**Worked example: substitution energy and maximum gap near the Fermi level of bismuth-doped crystals**

We start from a table of 16 bismuth-doped crystals. For each one it gives the substitution energy and maximum gap near the Fermi level, as calculated with r2SCAN in GPAW 26.7.0.

```
crystal     crystal structure                      defect  substitution energy (eV)  max. gap near the Fermi level (eV)
Al4SbAs3                 Pmm2  Bi-doped, cell of 32 atoms                      0.67                               1.049
SrTiO3       cubic perovskite  Bi-doped, cell of 40 atoms                      6.35                               2.519
Ga2Se3                     Cc  Bi-doped, cell of 50 atoms                      2.06                               1.088
WSnO5                      C2  Bi-doped, cell of 28 atoms                      3.02                               0.775
CdCu2SnSe4              I-42m  Bi-doped, cell of 32 atoms                      1.04                               0.302
Sb4Te5Se                  P-1  Bi-doped, cell of 30 atoms                     -0.36                               0.385
SiGe6                    R-3m  Bi-doped, cell of 42 atoms                      1.58                               0.294
Cs2TeCl6                Fm-3m  Bi-doped, cell of 36 atoms                     -0.57                               2.705
Ga3AlAs4                 P3m1  Bi-doped, cell of 32 atoms                      1.35                               0.766
BaAg2SnS4                I222  Bi-doped, cell of 32 atoms                      1.72                               0.829
HfSn3S8                  R-3m  Bi-doped, cell of 24 atoms                      1.21                               0.493
Ge2SnTe2Se                 Cm  Bi-doped, cell of 24 atoms                      0.96                               0.304
Si4Ge5Sn                   Cm  Bi-doped, cell of 30 atoms                      1.32                               0.412
MgCdTe2                  P3m1  Bi-doped, cell of 36 atoms                      2.31                               1.295
RbGaSbH                  P3m1  Bi-doped, cell of 36 atoms                      0.33                               0.945
Si3Ge4Sn                   Cm  Bi-doped, cell of 32 atoms                      1.43                               0.280
```

If we sort the crystals by maximum gap near the Fermi level, the substitution energy goes up and down without a clear pattern. The maximum gap near the Fermi level ranges from 0.280 eV for Bi-doped Si3Ge4Sn up to 2.705 eV for Bi-doped Cs2TeCl6. Splitting the table helps: the 4 crystals that contain germanium average 0.323 eV in maximum gap near the Fermi level, while the others average 1.096 eV.